For 9 crystals of two elements, the density and volume per atom were calculated with PBE, using VASP 6.6.1. The results are given in the table below. The mean atomic mass is given by the formula of each crystal and does not come from the calculations.

| crystal | mean atomic mass (u) | density (g/cm³) | volume per atom (Å³) |
|---|---|---|---|
| Sc6As (P6/mmm) | 49.2 | 3.60 | 22.71 |
| TaAl4 (I4mm) | 57.8 | 4.26 | 22.54 |
| V3F (P6_3/mmc) | 43.0 | 5.34 | 13.35 |
| W2Cl3 (P-6m2) | 94.8 | 5.12 | 30.72 |
| LiCl (Cc) | 21.2 | 2.10 | 16.78 |
| Al3As (P6_3/mmc) | 39.0 | 3.69 | 17.55 |
| Ta2Ru (P6_3/mmc) | 154.3 | 15.22 | 16.84 |
| CO2 (CdI2 type) | 14.7 | 3.03 | 8.03 |
| GeSb2 (Pnnm) | 105.4 | 6.28 | 27.87 |

On the whole, a larger volume per atom goes together with a higher mean atomic mass in this table. The tendency does not hold for every pair. For Sc6As, the volume per atom is larger than for Ta2Ru (22.71 Å³ and 16.84 Å³), but the mean atomic mass is lower (49.2 u and 154.3 u). The volume per atom is largest for W2Cl3, at 30.72 Å³, and smallest for CO2, at 8.03 Å³.